# Crystals that contain oxygen compared by density, volume per atom and formation energy

Calculations with r2SCAN in VASP 6.6.1 provided the density, volume per atom and formation energy of 14 crystals that contain oxygen, which are summarized in the table below. Unlike the other columns, the mean atomic mass is taken from the formula and not from the calculations.

| crystal | density (g/cm³) | mean atomic mass (u) | volume per atom (Å³) | formation energy (eV/atom) |
|---|---|---|---|---|
| SrTa2PbO6 (P4/mmm) | 9.42 | 75 | 13.3 | -2.701 |
| Ba4NbInO8 (C2/m) | 6.32 | 63 | 16.6 | -2.927 |
| MgBi2O6 (Cmmm) | 7.69 | 60 | 12.9 | -1.367 |
| Ba2HfTiO6 (P4mm) | 7.23 | 60 | 13.7 | -3.602 |
| SrO (zinc blende) | 3.92 | 52 | 21.9 | -2.801 |
| RbNb4O5F (P4/mmm) | 6.26 | 51 | 13.4 | -2.586 |
| LaAl2BiO6 (I-42m) | 7.66 | 50 | 10.8 | -2.985 |
| K2TeO3 (P-3) | 3.50 | 42 | 20.1 | -1.680 |
| AlCdCuO3 (P3m1) | 6.57 | 42 | 10.6 | -1.636 |
| MgSnO3 (P4mm) | 4.64 | 38 | 13.7 | -1.951 |
| LuScAl2O6 (R3) | 6.19 | 37 | 9.9 | -3.586 |
| La2ScAl3O9 (P-3m1) | 5.84 | 37 | 10.4 | -3.513 |
| Sc2O3 (C2/m) | 3.78 | 28 | 12.1 | -3.810 |
| Li4SO (P-43m) | 1.23 | 13 | 17.1 | -1.466 |

The density ranges from 1.23 g/cm³ for Li4SO to 9.42 g/cm³ for SrTa2PbO6. When the crystals are compared pairwise, the one with the higher density mostly has the higher mean atomic mass too. An exception is found in AlCdCuO3 and SrO. The density is 6.57 g/cm³ for AlCdCuO3 and 3.92 g/cm³ for SrO, so AlCdCuO3 has the higher density, while its mean atomic mass, 42 u, is lower than that of SrO, 52 u. The lower density of SrO comes entirely from the room its atoms occupy. Its volume per atom is 21.9 Å³, whereas that of AlCdCuO3 is 10.6 Å³, and this more than offsets the heavier atoms of SrO, because density is mean atomic mass divided by volume per atom.